Values of work function and surface energy for a set of films that contain tungsten

Each row of the table is one of 16 films that contain tungsten. The work function and surface energy are given for each. The calculations used PBE and were run in Quantum ESPRESSO.

```
crystal        crystal structure    film  work function (eV)  surface energy (J/m²)
Ta4WC5(100)                 I4/m  10.6 Å               3.897                  1.937
AgW2(010)                   Fmmm   6.6 Å               4.622                  2.067
WMoSi3Ge(110)               P4mm   6.9 Å               4.309                  2.032
W2MoSi6(001)                C222   6.6 Å               4.343                  2.063
WN(11-20)                WC type  10.0 Å               4.458                  1.665
WP2(010)                  Cmc2_1  11.2 Å               4.907                  1.406
TiTaW2(010)                 Cmm2   4.6 Å               4.603                  2.623
TiW2(100)                   Fmmm   9.5 Å               4.076                  3.090
W3SiGe5(010)                Fmm2  21.2 Å               4.349                  1.594
WSn2(0001)                P6_222  12.5 Å               4.194                  0.809
W3MoSi8(010)                Immm   3.9 Å               4.485                  2.353
GaW4S8(001)                F-43m  14.7 Å               4.643                  0.392
W6Mo(11-20)                  R-3  11.9 Å               4.403                  3.551
TaW(010)                    Imma   9.1 Å               4.695                  2.846
RuWO4(100)                  Cmmm  10.2 Å               5.602                  1.500
WMoSi4(010)               P2_1/m   4.6 Å               4.412                  2.183
```

In this set, W6Mo(11-20) has the highest surface energy: 3.551 J/m². GaW4S8(001) lies at the other end, with 0.392 J/m². Look at the surface energy and work function columns side by side. No clear trend appears in this set.